## Point defects in crystals that contain silicon and their distance to the site's neighbours and substitution energy

The table lists distance to the site's neighbours and substitution energy for 10 point defects in crystals that contain silicon. All values were calculated with MACE-MPA-0 in MACE.

<table>
<tr><th>crystal</th><th>crystal structure</th><th>defect</th><th>mean distance to neighbours (Å)</th><th>substitution energy (eV)</th></tr>
<tr><td>Si2N2O</td><td>Cmc2_1</td><td>Al-doped, cell of 30 atoms</td><td>1.82</td><td>0.2</td></tr>
<tr><td>MoSiC2</td><td>P3m1</td><td>Fe-doped, cell of 32 atoms</td><td>1.87</td><td>1.0</td></tr>
<tr><td>Ge2SiN4</td><td>Cc</td><td>Ga-doped, cell of 28 atoms</td><td>1.93</td><td>0.0</td></tr>
<tr><td>Si3SnC4</td><td>P-43m</td><td>Ga-doped, cell of 64 atoms</td><td>2.02</td><td>−1.7</td></tr>
<tr><td>ZrSiC2</td><td>R3m</td><td>Hf-doped, cell of 28 atoms</td><td>2.13</td><td>−0.3</td></tr>
<tr><td>NiSi3P4</td><td>Fmm2</td><td>Ga-doped, +0.75% biaxial strain in the (110) plane, cell of 32 atoms</td><td>2.35</td><td>−0.6</td></tr>
<tr><td>W2MoSi6</td><td>C222</td><td>V-doped, cell of 36 atoms</td><td>2.58</td><td>−0.2</td></tr>
<tr><td>TiCoSi</td><td>P-62m</td><td>Fe-doped, cell of 27 atoms</td><td>2.63</td><td>0.1</td></tr>
<tr><td>SiGe</td><td>Cm</td><td>Bi-doped, cell of 36 atoms</td><td>2.70</td><td>0.9</td></tr>
<tr><td>NbSi2</td><td>I4/mmm</td><td>Ga-doped, cell of 27 atoms</td><td>2.72</td><td>0.5</td></tr>
</table>

Ga-doped NbSi2 and Al-doped Si2N2O mark the two ends of the range in distance to the site's neighbours, with 2.72 Å and 1.82 Å. No clear trend links substitution energy to distance to the site's neighbours in this set. A mean distance to the site's neighbours of 2.01 Å holds for the 3 crystals that contain carbon, against 2.39 Å for the rest.